### Overview of films that contain aluminium with calculated density of states near the Fermi level and work function

This table gives calculated values, not measured ones: the density of states near the Fermi level and work function of 9 films that contain aluminium, obtained with vdW-DF in SIESTA 5.4.2. A relaxation with PBE precedes these calculations and supplies the crystal structures.

| crystal | crystal structure | film | DOS within 0.2 eV of the Fermi level (states/eV per atom) | work function (eV) |
|---|---|---|---|---|
| AlFe2W(110) | Heusler | 6.2 Å | 0.896 | 4.507 |
| Al3In2Co5Cu5(100) | – | 7 Å, In at the surface | 0.894 | 4.065 |
| Al2CoRu(110) | Heusler | 8.3 Å | 0.823 | 4.582 |
| ZrAl(11-20) | WC type | 9.2 Å | 0.797 | 2.758 |
| Ti2Al3Co5Cu5(100) | – | 7 Å, Ti at the surface | 0.793 | 3.623 |
| VAl3(100) | I4/mmm | 3.8 Å | 0.765 | 4.075 |
| Al2NiAg(010) | C2/m | 8.5 Å | 0.549 | 4.140 |
| Al2CuAg(11-20) | R3m | 8.6 Å | 0.363 | 3.928 |
| Al5As2N3(100) | I-4m2 | 5.3 Å | 0.102 | 4.091 |

- Al2CoRu(110) has the largest work function in the table, at 4.582 eV, and ZrAl(11-20) the smallest, at 2.758 eV.
- In this table, the work function and the density of states near the Fermi level show no clear relation.
- For Al3In2Co5Cu5(100) and Al5As2N3(100), the density of states near the Fermi level differs clearly (0.894 states/eV per atom and 0.102 states/eV per atom), although the work function is nearly the same (4.065 eV and 4.091 eV).